### Density and mean nearest-neighbour distance of crystals that contain cobalt

In this section I turn to 10 crystals that contain cobalt. Their density and mean nearest-neighbour distance, as listed below, come from calculations with PBEsol that I carried out in VASP 6.6.1. Note that only the mean atomic mass is not calculated here: it is determined by the formula.

```
crystal,structure,mean atomic mass (u),density (g/cm³),mean nearest-neighbour distance (Å)
Co6Ru,Cmcm,65.0,9.44,2.320
MgCo6Si6,P6/mmm,42.0,6.03,2.339
AlCo2SiGe,P3m1,49.1,6.48,2.323
Be12Co,I4/mmm,12.9,2.68,2.116
Fe2CoPt,P-6m2,91.4,12.34,2.496
CsCoCuS2,I-4m2,63.9,5.24,2.529
Fe3Co4Pt,P4/mmm,74.8,10.85,2.413
VCoSi,Amm2,46.0,6.69,2.376
Zr2CoCuSn2,P3m1,90.4,8.27,2.625
FeCo,I4_1/amd,57.4,8.82,2.439
```

The mean nearest-neighbour distance ranges from 2.116 Å for Be12Co to 2.625 Å for Zr2CoCuSn2. Looking down the table, I see that the crystals with a larger mean nearest-neighbour distance mostly show a higher mean atomic mass too.

A counterexample: VCoSi (mean nearest-neighbour distance 2.376 Å, mean atomic mass 46.0 u) and Co6Ru (mean nearest-neighbour distance 2.320 Å, mean atomic mass 65.0 u). The mean nearest-neighbour distance of VCoSi is larger, yet its mean atomic mass is lower. A further exception concerns CsCoCuS2 and Fe3Co4Pt: CsCoCuS2 has the larger mean nearest-neighbour distance (2.529 Å against 2.413 Å), yet its mean atomic mass of 63.9 u is lower than the 74.8 u of Fe3Co4Pt.